Crystals of space group P2/m: density and volume per atom

In this exercise we look at 7 crystals of space group P2/m. Their density and volume per atom were calculated with PBEsol, using Quantum ESPRESSO 7.5, and are listed in the table. Mean atomic masses come straight from the formula, not from the calculations.

```
crystal,density (g/cm³),volume per atom (Å³),mean atomic mass (u)
ZrNbTe2Se2,6.68,24.7,99.5
Al3Cu2Ag,6.18,14.2,52.7
SiP2C,3.15,13.5,25.5
Y6ScGaN8,5.91,13.3,47.5
TiTa2NbB4,9.66,11.7,68.2
CaHfCd4Sb4,7.34,26.2,115.5
NiPdTe4,8.14,23.0,112.6
```

CaHfCd4Sb4 has the largest volume per atom in the table, 26.2 Å³, and TiTa2NbB4 the smallest, 11.7 Å³. On the whole, the volume per atom is larger where the mean atomic mass is higher. TiTa2NbB4 goes against this tendency. Its mean atomic mass is higher than that of SiP2C (68.2 u against 25.5 u), yet its volume per atom, 11.7 Å³, is smaller than the 13.5 Å³ of SiP2C.